Calculated ionisation energy, electron affinity and minimum direct gap of films that contain oxygen

The table lists the ionisation energy, electron affinity and minimum direct gap of 7 films that contain oxygen, calculated with PBEsol+D3 in GPAW 26.7.0. Relaxation of the crystal structures had been done with r2SCAN before the present calculations.

```json
[
  {"crystal": "SnO2(0001)", "crystal structure": "P3_221", "film": "10.4 Å", "ionisation energy (eV)": 7.3, "electron affinity (eV)": 5.5, "minimum direct gap (eV)": 1.8},
  {"crystal": "MgSiO3(0001)", "crystal structure": "R-3", "film": "13.7 Å", "ionisation energy (eV)": 4.9, "electron affinity (eV)": 0.8, "minimum direct gap (eV)": 4.3},
  {"crystal": "Ga2O3(0001)", "crystal structure": "R-3c", "film": "6.7 Å", "ionisation energy (eV)": 7.0, "electron affinity (eV)": 3.9, "minimum direct gap (eV)": 3.2},
  {"crystal": "SiO2(001)", "crystal structure": "rutile", "film": "9.4 Å", "ionisation energy (eV)": 6.6, "electron affinity (eV)": 4.2, "minimum direct gap (eV)": 2.4},
  {"crystal": "GaAgO2(11-20)", "crystal structure": "R-3m", "film": "9.0 Å", "ionisation energy (eV)": 5.3, "electron affinity (eV)": 4.6, "minimum direct gap (eV)": 0.7},
  {"crystal": "Li2SiO3(110)", "crystal structure": "Cmc2_1", "film": "14.0 Å", "ionisation energy (eV)": 5.7, "electron affinity (eV)": 1.3, "minimum direct gap (eV)": 4.4},
  {"crystal": "SiGeO4(100)", "crystal structure": "Cmmm", "film": "15.2 Å", "ionisation energy (eV)": 8.0, "electron affinity (eV)": 5.1, "minimum direct gap (eV)": 2.9}
]
```

A larger minimum direct gap is, for the most part, accompanied by a smaller electron affinity. SnO2(0001) and GaAgO2(11-20) depart from this pattern. The minimum direct gap is larger for SnO2(0001) (1.8 eV) than for GaAgO2(11-20) (0.7 eV), yet the electron affinity of SnO2(0001), at 5.5 eV, is larger than the 4.6 eV found for GaAgO2(11-20).